Maximum atomic spin moment, substitution energy and density of states near the Fermi level of zinc-doped crystals

The table below lists the maximum atomic spin moment, substitution energy and density of states near the Fermi level of 8 zinc-doped crystals, all calculated with PBEsol in the unnamed plane-wave code.

```
crystal   crystal structure                      defect  max. spin moment of an atom (μB)  substitution energy (eV)  DOS within 0.4 eV of the Fermi level (states/eV per atom)
MnB2                 P6/mmm  Zn-doped, cell of 24 atoms                             2.412                      3.18                                                       0.30
MnNi              CsCl type  Zn-doped, cell of 32 atoms                             3.421                      0.17                                                       0.78
FeNi3            Cu3Au type  Zn-doped, cell of 32 atoms                             2.855                     -0.40                                                       0.82
Co3W               P6_3/mmc  Zn-doped, cell of 24 atoms                             0.300                      0.78                                                       0.82
FeNi                   R-3m  Zn-doped, cell of 32 atoms                             2.433                      0.02                                                       1.07
FeCoNi                 P3m1  Zn-doped, cell of 27 atoms                             2.427                     -0.27                                                       1.18
In4Co7Au               P2/m  Zn-doped, cell of 24 atoms                             1.915                     -0.27                                                       1.20
Ni                      fcc  Zn-doped, cell of 27 atoms                             0.689                     -0.45                                                       1.46
```

There is a general tendency for the substitution energy to be lower where the density of states near the Fermi level is higher. An exception is Zn-doped FeNi: its density of states near the Fermi level (1.07 states/eV per atom) is higher than that of Zn-doped FeNi3 (0.82 states/eV per atom), yet its substitution energy, 0.02 eV, is higher than that of Zn-doped FeNi3 (-0.40 eV).

Of all entries, Zn-doped Ni has the lowest substitution energy at -0.45 eV, whereas Zn-doped MnB2 reaches 3.18 eV, the highest substitution energy listed. Averaged over the 5 entries that contain nickel, the substitution energy is -0.19 eV, whereas the remaining crystals average 1.23 eV.

The defects are neutral, and their energies refer to atoms exchanged with the pure elements.